**Crystals that contain potassium: calculated minimum direct gap and formation energy**

For 10 crystals that contain potassium, we calculated the minimum direct gap and formation energy with TPSS, using VASP, and the results are collected in the table below.

```
crystal	structure	minimum direct gap (eV)	formation energy (eV/atom)
KMgF3	cubic perovskite	7.75	-3.293
Rb2KAlF6	Fm-3m	6.94	-3.179
KCdF3	cubic perovskite	4.91	-2.409
KHgF3	cubic perovskite	3.10	-1.925
K2PtCl6	Fm-3m	2.07	-1.226
KLiTe	P4/nmm	2.68	-1.142
K2PtBr6	Fm-3m	1.39	-1.064
K2PtI6	Fm-3m	0.59	-0.844
KSbS2	R-3m	1.49	-0.717
K2PtH6	Fm-3m	4.54	-0.351
```

The formation energy ranges from −3.293 eV/atom for KMgF3 up to −0.351 eV/atom for K2PtH6. There is a broad tendency for the formation energy to be lower in crystals whose minimum direct gap is larger. An exception is K2PtH6: its minimum direct gap is larger than that of K2PtCl6 (4.54 eV against 2.07 eV), yet its formation energy is higher (−0.351 eV/atom against −1.226 eV/atom). The series K2PtCl6 −1.226 eV/atom, K2PtBr6 −1.064 eV/atom, K2PtI6 −0.844 eV/atom differs only in one element, which descends its group, and the formation energy rises with each step.